Calculations with r2SCAN, performed in GPAW, yield the mean nearest-neighbour distance and density of the 11 crystals that contain nickel listed below. The mean atomic mass is determined by the formula alone and requires no calculation.

| crystal | mean atomic mass (u) | mean nearest-neighbour distance (Å) | density (g/cm³) |
|---|---|---|---|
| Cs2NiF6 (Fm-3m) | 49 | 2.0976 | 4.134 |
| CoNiPtSi6 (Imm2) | 53 | 2.3324 | 6.428 |
| Ni4Si3Ge (Amm2) | 49 | 2.3294 | 6.881 |
| LaNi2B2C (I4/mmm) | 48 | 1.8972 | 6.888 |
| Ni4Si3Ge (R3) | 49 | 2.3585 | 7.022 |
| ZrNi (Cmcm) | 75 | 2.6385 | 7.533 |
| Fe2Ni (CdI2 type) | 57 | 2.5083 | 8.132 |
| Fe3Co2Ni (P-3m1) | 57 | 2.4552 | 8.266 |
| CoNi3SiGe (P3m1) | 56 | 2.3256 | 8.441 |
| Ni4Pd3SiGe4 (I4mm) | 73 | 2.4144 | 8.779 |
| NiPtIr2Si4 (Pm) | 94 | 2.3768 | 11.116 |

A higher mean atomic mass goes, as a rule, with a higher density. Of ZrNi and CoNi3SiGe, it is ZrNi that has the higher mean atomic mass (75 u, against 56 u for CoNi3SiGe). Its density, however, is lower: 7.533 g/cm³ against 8.441 g/cm³. The atoms of ZrNi take up more room than those of CoNi3SiGe, at 16.52 Å³ against 11.01 Å³ per atom. This is the reason why ZrNi is less dense despite its heavier atoms. The density ranges from 4.134 g/cm³ for Cs2NiF6 to 11.116 g/cm³ for NiPtIr2Si4.